Below are the formation energy and volume per atom of 9 crystals that contain tantalum. They were calculated, not measured. The method was OFR2, and the program was VASP.

```
crystal     structure  formation energy (eV/atom)  volume per atom (Å³)
Ta2Ag3         I4/mmm                        0.30                16.920
Ti2Ta            Cmcm                        0.09                17.315
TaNb7          I4/mmm                        0.00                17.679
TiTa2W        Heusler                       -0.01                16.824
Ta2WMo        Heusler                       -0.14                16.514
TaWSi2Ge2        Amm2                       -0.16                14.656
TaC           WC type                       -0.30                11.482
Ta2IrW        Heusler                       -0.31                16.226
Ti3TaAl2N2       P3m1                       -1.19                13.134
```

Crystals with a higher formation energy mostly have a larger volume per atom as well. Ta2Ag3 and TaNb7 go against this tendency. Ta2Ag3 has the higher formation energy, 0.30 eV/atom against 0.00 eV/atom. Yet its volume per atom is smaller, 16.920 Å³ against 17.679 Å³. TaNb7 has the largest volume per atom of the table, 17.679 Å³. TaC has the smallest, 11.482 Å³.